The table below gives the heat capacity at 300 K and formation energy of 6 crystals of space group Pa-3, calculated with PBEsol in Quantum ESPRESSO. Do not confuse the mean atomic mass with the calculated values. It is taken from the formula.

| crystal | isobaric heat capacity at 300 K (J/(K·mol of atoms)) | mean atomic mass (u) | formation energy (eV/atom) |
|---|---|---|---|
| PtSb2 | 24.31 | 146.2 | -0.485 |
| PtAs2 | 23.28 | 115.0 | -0.531 |
| RuSe2 | 23.03 | 86.3 | -0.491 |
| PdAs2 | 23.73 | 85.4 | -0.341 |
| NiAs2 | 23.49 | 69.5 | -0.270 |
| RuS2 | 20.71 | 55.1 | -0.722 |

In most cases, going to a crystal with a higher heat capacity at 300 K also brings a higher formation energy. The tendency does not hold everywhere. Take PtSb2 and NiAs2: PtSb2 has the higher heat capacity at 300 K, 24.31 J/(K·mol of atoms) against 23.49 J/(K·mol of atoms), but its formation energy of -0.485 eV/atom is lower than the -0.270 eV/atom of NiAs2. If we sort the table by heat capacity at 300 K, PtSb2 comes out on top with 24.31 J/(K·mol of atoms) and RuS2 at the bottom with 20.71 J/(K·mol of atoms). The series NiAs2 23.49 J/(K·mol of atoms), PdAs2 23.73 J/(K·mol of atoms), PtAs2 23.28 J/(K·mol of atoms) changes one element within its group, and the heat capacity at 300 K goes up at some steps and down at others.